### Computed mean nearest-neighbour distance and density for a set of crystals that contain phosphorus

We compute the mean nearest-neighbour distance and density of 11 crystals that contain phosphorus with RPBE, using SIESTA, and collect the results in the table below. Unlike the other columns, the mean atomic mass is not a calculated result. It follows from the formula alone. With RPBE, volumes tend to exceed measured values slightly, which lowers the densities slightly.

```
crystal,structure,mean nearest-neighbour distance (Å),density (g/cm³),mean atomic mass (u)
Al6AsP5,P31m,2.4068,2.495,32.64
Al4AsP3,Cm,2.4120,2.595,34.47
MgNiPCl,I-4m2,2.4525,3.363,37.36
CrP,Pnma,2.3180,5.549,41.48
Ti2P,P-62m,2.5482,4.619,42.24
Al6As5P,P31m,2.4634,3.312,47.29
Ga3InP4,R3m,2.4371,4.004,55.99
NaSnP,P6_3mc,2.7868,3.466,57.56
NbP,P6_3/mmc,2.4675,5.190,61.94
In3AsP2,Imm2,2.6333,4.639,80.22
Ta2AsP,Imm2,2.5738,11.357,116.95
```

The largest mean nearest-neighbour distance belongs to NaSnP (2.7868 Å) and the smallest mean nearest-neighbour distance to CrP (2.3180 Å). The mean atomic mass and the mean nearest-neighbour distance follow a common trend: where the mean atomic mass is higher, the mean nearest-neighbour distance is usually larger too. One exception is CrP: its mean atomic mass is higher than that of Al4AsP3 (41.48 u against 34.47 u), yet its mean nearest-neighbour distance is smaller (2.3180 Å against 2.4120 Å). The trend also fails for Ga3InP4 relative to Ti2P. For Ga3InP4 we obtain a mean atomic mass of 55.99 u and a mean nearest-neighbour distance of 2.4371 Å, and for Ti2P the values are 42.24 u and 2.5482 Å. Thus Ga3InP4 has the higher mean atomic mass but the smaller mean nearest-neighbour distance.